## Band gaps of crystals of space group R-3

The band gaps tabulated here were calculated for 8 crystals of space group R-3. The calculations used r2SCAN+rVV10 and were run in VASP. Structural relaxation was carried out separately, with r2SCAN, before the present calculations were run. The column for mean atomic mass follows from each formula alone and is independent of the calculations.

```
crystal    mean atomic mass (u)  band gap (eV)
CsAsF6                    40.23          6.645
RbAsF6                    34.30          6.516
KAsF6                     28.50          6.405
KSbO3                     41.77          3.498
TaPb2BiO6                 90.03          2.190
TaSn2BiO6                 72.33          2.159
ScCu3Se3                  67.50          1.030
TaW6                     183.43          0.000
```

On balance, a larger band gap goes with a lower mean atomic mass in this set. An exception is CsAsF6 compared with KAsF6: although the band gap of CsAsF6 is larger (6.645 eV against 6.405 eV), its mean atomic mass is higher (40.23 u against 28.50 u). Splitting the table, the 3 entries that contain fluorine average 6.522 eV in band gap, compared with 1.775 eV for the others.